**Crystals of three elements and their band gap, effective hole mass and effective electron mass**

I ran r2SCAN+SOC calculations in VASP 6.6.1 for 6 crystals of three elements. The table gives their band gap, effective hole mass and effective electron mass. The geometries come from an earlier relaxation with PBEsol. That is not the method behind the values here.

```
crystal	structure	band gap (eV)	hole mass (mₑ)	electron mass (mₑ)
GdLuO3	P3m1	4.294	1.0	2.63
ScAl2N3	P3m1	3.405	1.8	1.15
SnSiO3	R3m	1.533	0.4	0.33
ZnCdSe2	P-4m2	1.240	0.2	0.11
CdPbSe2	P-4m2	0.988	0.6	0.32
B2PN	P-4m2	0.588	0.3	0.28
```

GdLuO3 has the largest effective electron mass in the table, at 2.63 mₑ. ZnCdSe2 has the smallest, at 0.11 mₑ. Crystals with a larger effective hole mass mostly have a larger effective electron mass as well. It is a tendency, not a strict rule. ScAl2N3 and GdLuO3 go against this. ScAl2N3 has the larger effective hole mass, 1.8 mₑ against 1.0 mₑ. Yet its effective electron mass is smaller, 1.15 mₑ against 2.63 mₑ.